**Data set on crystals that contain potassium: band gap, volume per atom and density**

The table below lists the band gap, volume per atom and density of 8 crystals that contain potassium, as calculated with WC in SIESTA. The column of mean atomic mass is given for reference and follows from the formula alone.

| crystal | structure | mean atomic mass (u) | band gap (eV) | volume per atom (Å³) | density (g/cm³) |
|---|---|---|---|---|---|
| KLiS | P4/nmm | 26.0 | 3.2 | 21.3 | 2.03 |
| KScO2 | R-3m | 29.0 | 3.6 | 13.5 | 3.57 |
| K2BaGeO4 | I-4 | 44.0 | 2.9 | 19.7 | 3.70 |
| KAlGe | P4/nmm | 46.2 | 0.0 | 25.2 | 3.05 |
| K2PtC2 | P-3m1 | 59.5 | 0.9 | 23.4 | 4.22 |
| KNi2Se2 | I4/mmm | 62.9 | 0.0 | 19.5 | 5.35 |
| K4CdBi2 | R-3m | 98.1 | 0.5 | 45.6 | 3.57 |
| K2AlAuI6 | P4/mmm | 106.4 | 0.0 | 37.4 | 4.72 |

The band gaps roughly run against the mean atomic masses, with the smaller band gaps found mostly among the crystals of higher mean atomic mass. This does not hold for K4CdBi2 compared with KAlGe. With a higher mean atomic mass, 98.1 u versus 46.2 u, K4CdBi2 nonetheless has a larger band gap, 0.5 eV versus 0.0 eV.